## Comparison of crystals of space group P3m1 by formation energy and volume per atom

For 18 crystals of space group P3m1, the formation energy and volume per atom given below were calculated with PET-OMAD-S in UPET 0.3.1. The column of mean atomic mass is fixed by the composition and does not depend on the calculations. The calculations leave open whether each of these crystals can be made, and several exist only as theoretical structures.

| crystal | formation energy (eV/atom) | mean atomic mass (u) | volume per atom (Å³) |
|---|---|---|---|
| ZrSi4C5 | -0.11 | 26.4 | 11.5 |
| GaB2P3 | -0.22 | 30.7 | 14.1 |
| MoSiC2 | 0.21 | 37.0 | 11.4 |
| InB3As2N2 | 0.11 | 40.6 | 12.3 |
| TaSi3SnC3 | 0.35 | 52.5 | 13.7 |
| ZrNb3Mo2N6 | -1.03 | 53.8 | 10.6 |
| Al2Ga4As3P3 | -0.38 | 54.2 | 21.5 |
| ScIn3N4 | -0.45 | 55.7 | 15.1 |
| GaCu | 0.03 | 66.6 | 13.9 |
| ZrHfNbN3 | -1.70 | 67.4 | 11.2 |
| Cu2AsBr | 0.02 | 70.5 | 19.8 |
| Zn2PI | -0.31 | 72.2 | 25.0 |
| Ga5InAs6 | -0.27 | 76.1 | 23.6 |
| Ga2InBiP2 | -0.13 | 87.5 | 25.4 |
| Cd6Te3Se2S | -0.45 | 103.9 | 30.5 |
| PdTeSe | -0.33 | 104.3 | 21.3 |
| Hg2SeS | -0.19 | 128.1 | 27.0 |
| PdPtPbSb | -0.34 | 157.6 | 21.0 |

Crystals with a larger volume per atom tend to have a higher mean atomic mass as well. The trend does not hold for GaB2P3 relative to ZrHfNbN3. The volume per atom is larger for GaB2P3 (14.1 Å³) than for ZrHfNbN3 (11.2 Å³), while the mean atomic mass is lower for GaB2P3 (30.7 u) than for ZrHfNbN3 (67.4 u).

The same irregularity appears for Zn2PI relative to PdPtPbSb: a larger volume per atom of 25.0 Å³, compared with 21.0 Å³, goes with a lower mean atomic mass of 72.2 u, compared with 157.6 u. No crystal in the table exceeds Cd6Te3Se2S in volume per atom, at 30.5 Å³, and none falls below ZrNb3Mo2N6, at 10.6 Å³. PdTeSe and PdPtPbSb have nearly the same volume per atom, 21.3 Å³ and 21.0 Å³, but clearly different values of mean atomic mass, 104.3 u and 157.6 u. Of the crystals listed, 3 contain selenium. Their volume per atom averages 26.3 Å³, that of the others 16.7 Å³.